We calculated layer spacing, mean nearest-neighbour distance and minimum direct gap for 9 sheets that contain tellurium. All values come from rev-vdW-DF2 calculations carried out in VASP.

| crystal | form | layer spacing (Å) | mean nearest-neighbour distance (Å) | minimum direct gap (eV) |
|---|---|---|---|---|
| BiSb3Te6 | 2 layers | 10.24 | 3.05 | 0.458 |
| BiSbTe2S | 2 layers | 9.93 | 2.90 | 0.432 |
| Sc2TeSe2 | 3 layers | 9.61 | 2.74 | 0.808 |
| GaTlTeSe | 2 layers | 8.35 | 2.69 | 0.577 |
| Al8Te2Se3S3 | 2 layers | 8.26 | 2.44 | 1.237 |
| WTe2 | parallel, Te over W | 7.11 | 2.74 | 1.055 |
| MoTeSe | 4 layers | 6.68 | 2.61 | 0.775 |
| BiTeCl | 3 layers | 6.30 | 2.98 | 0.262 |
| GaInTeSe | 3 layers | 4.99 | 2.62 | 0.889 |

Crystals with a larger minimum direct gap tend to have a smaller mean nearest-neighbour distance, though not in every case. The tendency does not hold for WTe2 and MoTeSe. Although the minimum direct gap of WTe2 is larger (1.055 eV compared with 0.775 eV), its mean nearest-neighbour distance of 2.74 Å is larger than the 2.61 Å of MoTeSe.